Table of effective electron mass and band gap for crystals that contain oxygen

The values below are effective electron mass and band gap of 13 crystals that contain oxygen, computed with WC as implemented in FLEUR MaX-R8.1. These calculations start from structures relaxed with another method, PBE. The column for mean atomic mass is derived from the formula alone.

| crystal | structure | electron mass (mₑ) | mean atomic mass (u) | band gap (eV) |
|---|---|---|---|---|
| Cu3AgO2 | R-3m | 1.03 | 55.1 | 0.63 |
| Ba2TeO | P3m1 | 0.34 | 104.6 | 1.25 |
| NaLiIr2O4 | P2/m | 1.17 | 59.8 | 1.28 |
| ScIn3O6 | R-3 | 0.24 | 48.5 | 1.78 |
| PbZrO3 | I4/mcm | 0.30 | 69.3 | 2.08 |
| ZrHf2TiO8 | P-4m2 | 1.29 | 52.0 | 2.27 |
| HfSiSn2O8 | P-1 | 0.29 | 47.7 | 2.28 |
| MgZnO2 | R-3m | 0.26 | 30.4 | 2.35 |
| BaNbSbO6 | P312 | 0.63 | 49.8 | 2.38 |
| Sc2CdO4 | spinel | 0.35 | 38.0 | 2.65 |
| LaScO3 | P-3m1 | 1.71 | 46.4 | 2.96 |
| LaLuO3 | P3m1 | 1.15 | 72.4 | 4.00 |
| Sc2AlGaO6 | R3 | 0.59 | 28.3 | 4.46 |

The mean atomic mass does not follow the effective electron mass in any clear way here. The effective electron mass ranges from 0.24 mₑ for ScIn3O6 to 1.71 mₑ for LaScO3.